The density of states near the Fermi level, lattice parameter a, density and formation energy given here for 9 crystals of space group R3m that contain carbon came from rev-vdW-DF2 calculations run in CP2K 2026.2.

```
crystal	DOS within 0.2 eV of the Fermi level (states/eV per atom)	a (Å)	density (g/cm³)	formation energy (eV/atom)
SnGeSiC	0.4	3.13	5.3	0.21
HfSiSnC	0.5	3.16	7.9	0.27
TaSiC2	0.4	3.16	7.6	0.35
SiGe2C	0.3	3.42	4.8	0.51
Si3GeC	0.1	3.62	3.3	0.36
Ge3C	0.1	3.69	5.3	0.57
GeSn5C4	0.2	3.72	6.2	0.84
Ge2SnC	0.1	3.84	5.6	0.51
GePb5C4	0.2	3.93	8.6	1.30
```

- In most pairs of crystals, the one with the larger lattice parameter a also had the higher formation energy.
- Not every pair followed it. Ge2SnC had a larger lattice parameter a than Ge3C (3.84 Å against 3.69 Å), but a formation energy of 0.51 eV/atom, which was lower than the 0.57 eV/atom of Ge3C.
- Averaged over the 5 crystals that contain silicon, the lattice parameter a was 3.30 Å. For the remaining crystals the mean was 3.79 Å.